## Computed values for crystals of space group P-1 that contain arsenic: formation energy and lattice parameter b

Calculations with MACE-MPA-0, performed in MACE, provide the formation energy and lattice parameter b of 12 crystals of space group P-1 that contain arsenic, which are shown in the table.

<table>
<tr><th>crystal</th><th>formation energy (eV/atom)</th><th>b (Å)</th></tr>
<tr><td>CoCuAs2P2</td><td>-0.12</td><td>5.38</td></tr>
<tr><td>NbAsO4</td><td>-2.14</td><td>7.67</td></tr>
<tr><td>BaCdAs2O7</td><td>-1.83</td><td>7.50</td></tr>
<tr><td>BiSbAs2O10</td><td>-1.25</td><td>5.74</td></tr>
<tr><td>SrCdAs2O7</td><td>-1.83</td><td>7.32</td></tr>
<tr><td>Ca2MgAs2H4O10</td><td>-2.02</td><td>5.98</td></tr>
<tr><td>In2AsO5</td><td>-1.54</td><td>6.60</td></tr>
<tr><td>Zn2AsHO5</td><td>-1.48</td><td>5.91</td></tr>
<tr><td>PdPtAs4</td><td>-0.31</td><td>4.82</td></tr>
<tr><td>Y2Sc4As3Te3</td><td>-1.38</td><td>7.04</td></tr>
<tr><td>Fe2SbAsS2</td><td>-0.38</td><td>5.88</td></tr>
<tr><td>CoCuAs4</td><td>-0.05</td><td>5.10</td></tr>
</table>

The lattice parameter b ranges from 4.82 Å for PdPtAs4 to 7.67 Å for NbAsO4. In general, the formation energy is lower where the lattice parameter b is larger, with some exceptions. Not every pair follows this rule. With 7.04 Å against 5.98 Å, Y2Sc4As3Te3 has a larger lattice parameter b than Ca2MgAs2H4O10, but its formation energy is higher: -1.38 eV/atom compared with -2.02 eV/atom. Although Zn2AsHO5 and Fe2SbAsS2 are almost equal in lattice parameter b, at 5.91 Å and 5.88 Å, their formation energy differs markedly: -1.48 eV/atom against -0.38 eV/atom. The 7 crystals that contain oxygen have a mean lattice parameter b of 6.67 Å, compared with 5.64 Å for the others.